### A table of band gap and layer spacing for sheets that contain silicon

The following table gives calculated values for the band gap and layer spacing of 6 sheets that contain silicon. The calculations were carried out in VASP with r2SCAN+rVV10.

```
crystal	form	band gap (eV)	layer spacing (Å)
ZrSiTe	2 layers	0.00	9.9381
SiC	2 layers	2.35	3.4615
Si4Ge2SnC3	2 layers	0.00	15.9429
SiH	4 layers	2.28	4.9835
SiSeS	3 layers	0.56	6.0551
SiTe2	2 layers	1.35	6.8193
```

- In most cases, a crystal whose band gap is larger has a layer spacing that is smaller.
- The tendency does not hold for every pair. Compare SiTe2 and SiSeS: SiTe2 has the larger band gap (1.35 eV against 0.56 eV), while its layer spacing is larger (6.8193 Å against 6.0551 Å).
- Among these crystals, the layer spacing is largest for Si4Ge2SnC3 and smallest for SiC, with values of 15.9429 Å and 3.4615 Å respectively.